Density of states near the Fermi level and maximum shift of a host atom of selected point defects in crystals that contain zirconium

The table lists the density of states near the Fermi level and maximum shift of a host atom of 20 point defects in crystals that contain zirconium, calculated at the r2SCAN level with the unnamed code.

```
crystal,crystal structure,defect,DOS within 0.4 eV of the Fermi level (states/eV per atom),max. shift of a host atom (Å)
ZrMo2,I4_1/amd,"Zr vacancy, −0.8% biaxial strain in the (001) plane, cell of 23 atoms",0.814,0.02
Zr4O,R-3,"Zr interstitial, cell of 31 atoms",0.659,0.67
ZrTi2Ga4,I4/mmm,"Ti vacancy, cell of 27 atoms",0.610,0.08
Zr6CN3,R3,"N vacancy (site 1 of 3), cell of 29 atoms",0.577,0.07
Zr3CN,R3c,"Zr vacancy, cell of 29 atoms",0.550,0.27
ZrHfTi2N2,Cmmm,"Ti interstitial, cell of 25 atoms",0.539,0.55
SrZrNi4P4,C2/m,"Ni-on-P antisite (site 1 of 2), cell of 30 atoms",0.449,0.16
ZrVC2,P4/mmm,"C vacancy (next to 2 V and 4 Zr), +1.5% biaxial strain in the (001) plane, cell of 31 atoms",0.425,0.20
ZrHfN,Pmn2_1,"Hf-on-Zr antisite, cell of 24 atoms",0.410,0.03
ZrAs,P6_3/mmc,"As vacancy (site 2 of 2), cell of 31 atoms",0.404,0.10
ZrHf2TiN4,C2/m,"Ti-on-Zr antisite, cell of 32 atoms",0.380,0.05
Zr2W2C3,R3m,"C vacancy (site 1 of 3), cell of 27 atoms",0.365,0.04
ZrPt3Si4,Pm,"Pt vacancy (site 1 of 3), cell of 31 atoms",0.353,1.48
Zr2PtIr3Si4,P-4m2,"Ir vacancy (5-fold site), cell of 39 atoms",0.350,0.24
Zr2Hf3N5,R-3m,"N vacancy (next to 3 Hf and 3 Zr), cell of 29 atoms",0.312,0.05
ZrN,rock salt,"H interstitial, cell of 55 atoms",0.305,0.14
ZrNb3B8,P6/mmm,"B interstitial, cell of 25 atoms",0.277,0.27
ZrBe5,P6/mmm,"Zr vacancy, cell of 53 atoms",0.270,0.24
ZrTa2C3,P-3m1,"Ta vacancy, cell of 23 atoms",0.228,0.08
ZrCuSi2,P4/nmm,"B interstitial, −1% biaxial strain in the (001) plane, cell of 33 atoms",0.225,0.26
```

The present results reveal no clear association between density of states near the Fermi level and maximum shift of a host atom. For the 3 entries that contain silicon, the mean maximum shift of a host atom amounts to 0.66 Å, as against 0.18 Å for the rest.